# Maximum atomic spin moment and gap between filled and empty levels for a set of point defects in crystals that contain silicon: calculated values

The following table contains 10 point defects in crystals that contain silicon. For each, the maximum atomic spin moment and gap between filled and empty levels were computed with mBJ in VASP 6.6.1. Prior to these calculations, all structures were relaxed with r2SCAN.

| crystal | crystal structure | defect | max. spin moment of an atom (μB) | gap between filled and empty levels (eV) |
|---|---|---|---|---|
| Si3SnO8 | Cmmm | Si vacancy (site 2 of 2), cell of 23 atoms | 0.740 | 0.00 |
| Si5SnN8 | Pm | In-doped, cell of 28 atoms | 0.564 | 0.85 |
| SiGe3O8 | C2 | In-doped, cell of 24 atoms | 0.478 | 0.69 |
| SiCO4 | I4_1md | 25% Ga | 0.392 | 0.00 |
| Mg2SiO4 | spinel | Mg vacancy, cell of 27 atoms | 0.375 | 0.00 |
| NaSi2N3 | Cmc2_1 | 16.7% Cd | 0.354 | 0.49 |
| SiGeN2O | Cc | N vacancy (next to 2 Ge and 1 Si), cell of 29 atoms | 0.353 | 1.72 |
| Hf3Si3N8 | C2 | N vacancy (site 3 of 4), cell of 27 atoms | 0.343 | 0.93 |
| SiO2 | P3_221 | 11.1% Sb | 0.253 | 2.40 |
| SiGe5N8 | Pm | N vacancy (site 1 of 8), cell of 27 atoms | 0.201 | 1.01 |

In general, the maximum atomic spin moment is smaller where the gap between filled and empty levels is larger, with some exceptions. One departure from the trend concerns In-doped Si5SnN8 and the Mg vacancy in Mg2SiO4. With a gap between filled and empty levels of 0.85 eV, In-doped Si5SnN8 lies above the Mg vacancy in Mg2SiO4 at 0.00 eV, but its maximum atomic spin moment, 0.564 μB, is larger than that of the Mg vacancy in Mg2SiO4, 0.375 μB.